# Calculated band gaps of crystals that contain oxygen

This table gives calculated values of the band gaps for 9 crystals that contain oxygen. The calculations were carried out with MS2 in GPAW. All structures had first been relaxed using PBEsol, and these calculations start from the relaxed geometries. The column for mean atomic mass comes from the chemical formula alone and not from the calculations.

| crystal | structure | band gap (eV) | mean atomic mass (u) |
|---|---|---|---|
| Hf2N2O | I4/mmm | 2.123 | 80.2 |
| PbSO3 | Pnma | 4.056 | 57.5 |
| HfSiO4 | I4_1/amd | 5.694 | 45.1 |
| CdAs2O6 | P-31m | 2.479 | 39.8 |
| NaRhO2 | R-3m | 1.962 | 39.5 |
| Li2TiWO6 | R3 | 3.904 | 34.2 |
| CrMoO6 | P4mm | 0.000 | 30.5 |
| SiGeO4 | Cmmm | 3.494 | 27.5 |
| NaLiB2O4 | Pc | 5.293 | 14.4 |

Among the crystals in the table, HfSiO4 has the largest band gap, at 5.694 eV, and CrMoO6 the smallest, at 0.000 eV. Knowing the band gap of a crystal in this table does not allow a reliable guess at its mean atomic mass.